# Table of crystals that contain fluorine with density and mean nearest-neighbour distance

For 14 crystals that contain fluorine I ran MACE-MPA-0 calculations in MACE 0.3.16. The table gives the resulting density and mean nearest-neighbour distance. The mean atomic mass is not a calculated result. It follows from the formula.

| crystal | structure | mean atomic mass (u) | density (g/cm³) | mean nearest-neighbour distance (Å) |
|---|---|---|---|---|
| NaHF2 | R-3m | 15 | 2.0 | 1.4547 |
| Li4Cl3F | Pm-3m | 19 | 2.0 | 2.5076 |
| MgF2 | fluorite | 21 | 3.4 | 2.1518 |
| NaPF6 | Fm-3m | 21 | 2.3 | 1.7220 |
| K3CoF6 | Fm-3m | 29 | 2.7 | 2.2133 |
| VZnF5 | C2/c | 30 | 3.8 | 1.9626 |
| K2NiF4 | I4/mmm | 30 | 3.2 | 2.2107 |
| CdHOF | P6_3mc | 37 | 4.6 | 1.6527 |
| Rb3CeF6 | Fm-3m | 51 | 3.5 | 2.5710 |
| CsRbAg2F6 | I422 | 55 | 5.0 | 2.4028 |
| PdPbF4 | I4/mcm | 65 | 6.5 | 2.1181 |
| Cs2RbF3 | I4/mmm | 68 | 4.2 | 2.9193 |
| HfF2 | I4/mmm | 72 | 9.7 | 2.2981 |
| PbBrF | P4/nmm | 102 | 7.1 | 2.7902 |

A higher density tends to go with a higher mean atomic mass, though not in every case. One exception: CsRbAg2F6 has a higher density than Cs2RbF3, 5.0 g/cm³ against 4.2 g/cm³, but its mean atomic mass is lower, 55 u against 68 u. I note that Cs2RbF3 has the heavier atoms and still the lower density. The reason is the space per atom, 26.7 Å³ for Cs2RbF3 compared with 18.1 Å³ for CsRbAg2F6.